For 6 crystals of four elements we have calculated the bulk modulus, mean nearest-neighbour distance and shear modulus with PBE, and the runs were done in VASP. The results are tabulated below.

```
crystal,bulk modulus (GPa),mean nearest-neighbour distance (Å),shear modulus (GPa)
CsLaNF (R3m),48.7,2.68,21
K2BiSbO6 (R3),56.9,2.17,27
Al6Sb3As2P (Cm),57.9,2.50,34
GaInAsP (I2_12_12_1),60.4,2.48,36
Y4TeSeO4 (Cmmm),81.3,2.47,34
HfTiSiGe (Pmma),116.3,2.70,33
```

The largest mean nearest-neighbour distance in the table belongs to HfTiSiGe (2.70 Å), and the smallest to K2BiSbO6 (2.17 Å). As far as this table goes, knowing the mean nearest-neighbour distance of a crystal tells one little about its shear modulus. Although the mean nearest-neighbour distance of CsLaNF (2.68 Å) is close to that of HfTiSiGe (2.70 Å), the shear modulus is quite different, 21 GPa for CsLaNF and 33 GPa for HfTiSiGe.